A survey of sheets that contain arsenic: computed ionisation energy and minimum direct gap

Gathered in the table are 9 sheets that contain arsenic, together with their ionisation energy and minimum direct gap as calculated with VASP 6.6.1 using r2SCAN. Before these calculations, all structures were relaxed using PBEsol.

```
crystal     ionisation energy (eV)  minimum direct gap (eV)
As2O3                         6.47                    4.824
As2S3                         5.90                    2.336
As2Se3                        5.58                    1.767
CdSnAs2S6                     5.85                    1.658
As4Se5S                       5.38                    1.196
SbAsTe2Se                     4.91                    0.940
AsP                           4.69                    0.925
Sb2As2Te5S                    4.64                    0.604
As4Te3S3                      4.87                    0.591
```

The data suggest that the ionisation energy is generally higher in crystals whose minimum direct gap is larger. A counterexample is provided by As2Se3, whose minimum direct gap is larger than that of CdSnAs2S6 (1.767 eV against 1.658 eV) while its ionisation energy is lower (5.58 eV against 5.85 eV). At one end of the range of minimum direct gaps stands As2O3 with 4.824 eV, at the other As4Te3S3 with 0.591 eV.